Films that contain tungsten: surface energy, density of states near the Fermi level, work function and mean nearest-neighbour distance

Here are surface energy, density of states near the Fermi level, work function and mean nearest-neighbour distance for 10 films that contain tungsten. The calculations used PBEsol and were carried out in the unnamed plane-wave code.

| crystal | crystal structure | film | surface energy (J/m²) | DOS within 0.2 eV of the Fermi level (states/eV per atom) | work function (eV) | mean nearest-neighbour distance (Å) |
|---|---|---|---|---|---|---|
| WMoSi4(100) | C2/m | 15.6 Å | 2.734 | 0.3 | 4.50 | 2.558 |
| W3Si4Ge2(100) | C2/m | 11.9 Å | 2.700 | 0.4 | 4.77 | 2.506 |
| Rh2WO6(001) | P4_2/mnm | 18.0 Å | 1.591 | 0.4 | 4.42 | 1.926 |
| W4Mo(0001) | R-3m | 18.2 Å | 3.843 | 0.5 | 4.21 | 2.644 |
| TiAl2W3C2(11-20) | P3m1 | 7.5 Å | 2.834 | 0.6 | 4.06 | 2.209 |
| ScWO4(010) | Cmmm | 3.5 Å | 0.936 | 0.6 | 3.74 | 1.969 |
| W3Mo2(010) | Fmmm | 4.5 Å | 3.240 | 0.9 | 4.64 | 2.570 |
| VCo2WSi2(010) | Pmc2_1 | 13.6 Å | 3.227 | 1.0 | 4.47 | 2.318 |
| Ta3WMo2(010) | Amm2 | 4.8 Å | 3.437 | 1.1 | 3.96 | 2.543 |
| TiW(001) | P2_1/m | 5.1 Å | 2.635 | 1.9 | 3.50 | 2.525 |

Where the mean nearest-neighbour distance is larger, the surface energy is usually higher too. Compare TiW(001) with TiAl2W3C2(11-20). The mean nearest-neighbour distance of TiW(001), 2.525 Å, is larger than the 2.209 Å of TiAl2W3C2(11-20). The surface energy of TiW(001), 2.635 J/m², is lower than the 2.834 J/m² of TiAl2W3C2(11-20). This goes against the tendency. A further case runs against the tendency. For WMoSi4(100), the mean nearest-neighbour distance is 2.558 Å, and for VCo2WSi2(010) it is 2.318 Å. The surface energy of WMoSi4(100) is lower, at 2.734 J/m² compared to 3.227 J/m² for VCo2WSi2(010).